Listed below are the minimum direct gaps of 8 crystals that contain silicon, as obtained from calculations at the PBE0@PBE level with GPAW. The calculations were performed on structures that had been relaxed with PBE beforehand. The mean atomic mass is determined by the formula of each crystal and is therefore independent of the calculations.

```
crystal,structure,mean atomic mass (u),minimum direct gap (eV)
HfSiO4,Fmmm,45.10,6.69
SiGeN2O,P2_1,28.95,5.91
SiO2,P3_121,20.03,8.60
HfSiO4,F-43m,45.10,7.15
SiC3,R3m,16.03,4.89
Si7SnC8,Cm,25.71,3.22
MgSiN2,Pna2_1,20.10,6.47
SiGe,C2/m,50.36,1.81
```

With a minimum direct gap of 8.60 eV, SiO2 stands at the top of the set. SiGe stands at the bottom, with 1.81 eV. No consistent tendency in the mean atomic mass can be read from the minimum direct gap for this set of crystals.